Here we summarize HISS calculations in the unnamed code of the band gaps for 18 crystals that contain silicon. All calculations start from structures relaxed with HSE06. The mean atomic mass is included for reference and follows from the formula, not from any calculation.

| crystal | structure | mean atomic mass (u) | band gap (eV) |
|---|---|---|---|
| RuSi | P2_13 | 65 | 1.002 |
| Li2HgSiSe4 | I-42m | 70 | 2.616 |
| Ag2SiSe3 | Cmc2_1 | 80 | 2.034 |
| SiSe2 | C222_1 | 62 | 3.258 |
| Cu2SiS3 | Cmc2_1 | 42 | 2.979 |
| ZnSiO3 | R-3 | 28 | 7.139 |
| MnCuAgSiTe4 | I-4 | 96 | 1.676 |
| Cd2SiSnP4 | I-4 | 62 | 2.393 |
| CdSiN2 | Pna2_1 | 42 | 3.596 |
| CuAgHgSiTe4 | I-4 | 114 | 1.009 |
| SiO2 | C222_1 | 20 | 8.379 |
| Li2HgSiSe4 | Aem2 | 70 | 3.082 |
| Li2HgSiSe4 | Ama2 | 70 | 2.433 |
| Li2HgSiSe4 | I-4 | 70 | 3.319 |
| SiS2 | C222_1 | 31 | 4.237 |
| MgSiO3 | Cmcm | 20 | 8.435 |
| CdCuAgSiTe4 | I-4 | 103 | 1.495 |
| ZnCuAgSiTe4 | I-4 | 97 | 1.321 |

Of all the crystals listed, MgSiO3 has the largest band gap (8.435 eV) and RuSi the smallest (1.002 eV). In general, crystals with a higher mean atomic mass have a smaller band gap, although the relation is only approximate. Compare Ag2SiSe3 and RuSi. The mean atomic mass is higher for Ag2SiSe3 (80 u against 65 u), but the band gap of Ag2SiSe3 is larger (2.034 eV against 1.002 eV), contrary to the trend. Along SiO2 8.379 eV, SiS2 4.237 eV, SiSe2 3.258 eV, where one element moves down its group and the rest stays the same, the band gap goes down at every step. Averaged over the 3 crystals that contain oxygen, the band gap is 7.984 eV. For the rest of the table it is 2.430 eV.